Table of elastic constant C11, effective hole mass and longitudinal speed of sound for crystals of space group I-42m

We list 16 crystals of space group I-42m in the table below. Each row shows the elastic constant C11, effective hole mass and longitudinal speed of sound of one crystal. These values were computed with PBEsol in the unnamed plane-wave code.

```
crystal     C11 (GPa)  hole mass (mₑ)  longitudinal speed of sound (km/s)
Ga4SbAsP2      111.36           0.113                                 5.1
GaCd2AgSe4      70.40           0.121                                 3.7
Zn2AlAuTe4      72.11           0.169                                 3.6
MgCd2HgSe4      61.21           0.181                                 3.5
Zn2AlAgTe4      68.12           0.217                                 3.7
ZnGa2SnN4      226.03           0.219                                 6.6
Mg2ZnHgTe4      52.25           0.227                                 3.3
BeAl2SiAs4     117.36           0.235                                 6.0
Zn2AlAgSe4      83.95           0.270                                 4.3
NaZn2AlTe4      51.75           0.289                                 3.4
MgCu2SiSe4      90.74           0.312                                 4.6
Mg2GaAgSe4      67.49           0.409                                 4.1
Mg2AlCuTe4      57.79           0.433                                 3.8
Mg2ZnHgS4       79.99           0.436                                 4.7
Al2CuAgS4      107.59           0.535                                 5.6
Mg2InCuS4       81.54           0.582                                 5.3
```

- Among these crystals, the elastic constant C11 is highest for ZnGa2SnN4 (226.03 GPa). It is lowest for NaZn2AlTe4 (51.75 GPa).
- Where the longitudinal speed of sound is higher, the elastic constant C11 is usually higher too.
- Mg2GaAgSe4 and Zn2AlAuTe4 form an exception. Mg2GaAgSe4 has the higher longitudinal speed of sound of the two, with 4.1 km/s against 3.6 km/s. Its elastic constant C11, however, is lower, with 67.49 GPa against 72.11 GPa.